### Young's modulus and Poisson's ratio across crystals of space group I4/mmm that contain silicon

The table below lists the Young's modulus and Poisson's ratio of 11 crystals of space group I4/mmm that contain silicon, all calculated with PET-OMAD-S in UPET.

| crystal | Young's modulus (GPa) | Poisson's ratio |
|---|---|---|
| SrCo2Si2 | 165.0 | 0.19 |
| YCo2Si2 | 243.7 | 0.23 |
| VMo4Si10 | 369.4 | 0.19 |
| CaPd2Si2 | 111.6 | 0.33 |
| ZrFe2Si2 | 216.4 | 0.30 |
| VSi2 | 303.2 | 0.21 |
| LaIr2Si2 | 252.7 | 0.23 |
| HfCo2Si2 | 262.7 | 0.27 |
| SrPd2Si2 | 115.8 | 0.30 |
| YRu2Si2 | 186.5 | 0.29 |
| LaNi2Si2 | 149.6 | 0.29 |

Looking down the columns, crystals with a higher Poisson's ratio usually show a lower Young's modulus. HfCo2Si2 and SrCo2Si2 go against the trend. The Poisson's ratio is higher for HfCo2Si2 (0.27 versus 0.19), but the Young's modulus of HfCo2Si2 (262.7 GPa) is higher than that of SrCo2Si2 (165.0 GPa).